Table of lattice parameter c and maximum zone-centre phonon frequency without LO shift for crystals of space group P4mm that contain chlorine

Here we collect 7 crystals of space group P4mm that contain chlorine and list their lattice parameter c and maximum zone-centre phonon frequency without LO shift. All values were calculated with PET-OMat-S, using UPET 0.3.1.

```
crystal	c (Å)	max. phonon at Γ, no LO shift (cm⁻¹)
CsRbICl	7.7681	90.09
CsTlICl	7.8084	115.46
InTlBrCl	8.0213	125.63
K2In2IBr2Cl	8.5221	137.29
In2Ag2IBr2Cl	9.8601	139.34
Cs2Sn2Br3Cl3	11.5805	196.84
Cs2KLiCl4	11.0398	328.92
```

If we sort the table by lattice parameter c, Cs2Sn2Br3Cl3 comes out on top with 11.5805 Å and CsRbICl at the bottom with 7.7681 Å. On the whole, lattice parameter c and maximum zone-centre phonon frequency without LO shift move in the same direction here. Crystals with a larger lattice parameter c mostly show a higher maximum zone-centre phonon frequency without LO shift. The tendency does not hold everywhere. Take Cs2Sn2Br3Cl3 and Cs2KLiCl4: Cs2Sn2Br3Cl3 has the larger lattice parameter c, 11.5805 Å against 11.0398 Å, but its maximum zone-centre phonon frequency without LO shift of 196.84 cm⁻¹ is lower than the 328.92 cm⁻¹ of Cs2KLiCl4.